# Calculated minimum direct gaps of crystals with the wurtzite structure

Calculations with HSE06@PBE, run in GPAW 26.7.0, provide the minimum direct gaps of the 11 crystals with the wurtzite structure below. The calculations use crystal structures relaxed beforehand with another method, LDA. Unlike the other columns, the mean atomic mass follows directly from the formula, not from the calculations.

```
crystal  mean atomic mass (u)  minimum direct gap (eV)
BN                       12.4                     10.1
SiC                      20.0                      5.1
AlN                      20.5                      5.7
BP                       20.9                      3.6
AlP                      29.0                      3.3
ZnO                      40.7                      2.7
GaN                      41.9                      3.4
GaP                      50.3                      2.2
AlAs                     51.0                      2.6
CdS                      72.2                      2.2
GaAs                     72.3                      1.4
```

The minimum direct gap and the mean atomic mass mostly run in opposite directions: a larger minimum direct gap usually comes with a lower mean atomic mass. Compared with SiC, AlN has a larger minimum direct gap (5.7 eV against 5.1 eV) and still a mean atomic mass that is higher (20.5 u against 20.0 u).